## Ionisation energy and band gap of films with (11-20) faces: calculated values

The values in the table are the ionisation energy and band gap of 8 films with (11-20) faces, each calculated with r2SCAN in the unnamed code. All crystal structures had been relaxed beforehand using PBEsol.

\begin{tabular}{lrrrr}
\hline
crystal & crystal structure & film & ionisation energy (eV) & band gap (eV) \\
\hline
AlGa2BAs4(11-20) & P3m1 & 5.8 Å & 5.29 & 0.421 \\
YAlO3(11-20) & R-3c & 7.9 Å & 6.74 & 4.645 \\
AlInSbP(11-20) & R3m & 10.5 Å & 4.89 & 0.542 \\
ZnHg4Te4Se(11-20) & R3m & 4.5 Å & 5.29 & 1.673 \\
Ga3AlAs4(11-20) & R3m & 4.0 Å & 5.55 & 1.920 \\
MgCdSeS(11-20) & P3m1 & 4.2 Å & 6.60 & 3.265 \\
AlIn4Sb2P3(11-20) & R3m & 4.3 Å & 5.42 & 1.865 \\
ZnGeO3(11-20) & R-3 & 5.0 Å & 7.37 & 2.619 \\
\hline
\end{tabular}

Broadly, the crystals with the higher ionisation energies were also those with the larger band gaps. Not every pair followed this tendency. AlGa2BAs4(11-20) had the higher ionisation energy (5.29 eV against 4.89 eV for AlInSbP(11-20)), yet its band gap was smaller: 0.421 eV against 0.542 eV.